The following minimum direct gap and surface energy of 15 films that contain fluorine come from calculations I ran in Quantum ESPRESSO 7.5 with PBEsol.

```
crystal	crystal structure	film	minimum direct gap (eV)	surface energy (J/m²)
Li4NF(001)	I4_1/a	9.8 Å	1.1	0.791
AgF(001)	rock salt	4.9 Å	1.2	0.289
MgZnNF(11-20)	P-6m2	5.3 Å	1.5	0.707
AgHF2(11-20)	R-3m	5.6 Å	2.0	0.201
Cs2InAgF6(110)	Fm-3m	12.7 Å	2.1	0.303
Li2PtF6(001)	P4_2/mnm	4.6 Å	2.3	0.338
NaAgH2F4(010)	C2/m	7.0 Å	2.8	0.214
Cs3HF2(001)	Immm	6.4 Å	3.1	0.300
SnF2(001)	P2_12_12_1	12.3 Å	4.1	0.143
KF(110)	rock salt	5.6 Å	4.5	0.448
BaZnF4(110)	Cmc2_1	8.0 Å	4.5	0.514
Li2TiF6(001)	P4_2/mnm	13.4 Å	4.7	0.245
LiF(110)	rock salt	9.9 Å	6.2	0.836
CsHF2(100)	I4/mcm	15.3 Å	6.4	0.165
YF3(10-10)	P-3m1	13.6 Å	7.4	0.366
```

For these crystals, surface energy and minimum direct gap appear unrelated.